I ran r2SCAN calculations in the unnamed plane-wave code for 7 elemental crystals, and the table gives their c-axis product of resistivity and mean free path, mean nearest-neighbour distance and Drude plasma energy.

| crystal | structure | c-axis product of resistivity and mean free path (×10⁻¹⁶ Ω m²) | mean nearest-neighbour distance (Å) | Drude plasma energy (eV) |
|---|---|---|---|---|
| Si | I4_1/amd | 6.4 | 2.4965 | 10.624 |
| Rh | P6_3/mmc | 3.5 | 2.6874 | 8.262 |
| Al | I4_1/amd | 4.6 | 2.7136 | 12.674 |
| Cd | P6_3/mmc | 11.1 | 3.0021 | 8.092 |
| Hf | hcp | 12.2 | 3.1248 | 4.288 |
| La | P6_3/mmc | 10.8 | 3.7239 | 4.026 |
| Na | hcp | 14.3 | 3.7577 | 6.110 |

- Where the mean nearest-neighbour distance is larger, the Drude plasma energy is mostly lower.
- Against this trend, Al has a Drude plasma energy of 12.674 eV, which is higher than the 10.624 eV of Si, although its mean nearest-neighbour distance of 2.7136 Å is larger than the 2.4965 Å of Si.
- For Rh the Drude plasma energy is 8.262 eV and for Al it is 12.674 eV, a clear difference, even though their mean nearest-neighbour distance values, 2.6874 Å and 2.7136 Å, are nearly the same.
- The highest Drude plasma energy in the table belongs to Al (12.674 eV), the lowest to La (4.026 eV).